### Crystals of space group Pnma that contain silicon and their calculated maximum atomic spin moments

For 6 crystals of space group Pnma that contain silicon, the maximum atomic spin moments were computed at the PBE level with CP2K. The results are collected in the table. Structural relaxation was carried out in advance with PBEsol. No calculation is required for the mean atomic mass, which is determined by the formula.

```
crystal  mean atomic mass (u)  max. spin moment of an atom (μB)
MnNiSi                  47.24                             3.009
MnIrSi                  91.75                             3.712
MnRhSi                  61.98                             3.691
HfMnSi                  87.17                             1.832
CoSi                    43.51                             0.317
MnCoSi                  47.32                             3.140
```

The maximum atomic spin moment ranges from 0.317 μB for CoSi to 3.712 μB for MnIrSi. The mean atomic mass is mostly higher where the maximum atomic spin moment is larger.

An exception is formed by MnCoSi and HfMnSi: the maximum atomic spin moment of MnCoSi (3.140 μB) is larger than that of HfMnSi (1.832 μB), yet its mean atomic mass (47.32 u) is lower than that of HfMnSi (87.17 u). When one element is replaced by its heavier group homologues, as in MnCoSi 3.140 μB, MnRhSi 3.691 μB, MnIrSi 3.712 μB, the maximum atomic spin moment is found to increase at each step. Although MnIrSi and MnRhSi have almost equal maximum atomic spin moments, 3.712 μB and 3.691 μB, their mean atomic masses are clearly different, at 91.75 u and 61.98 u.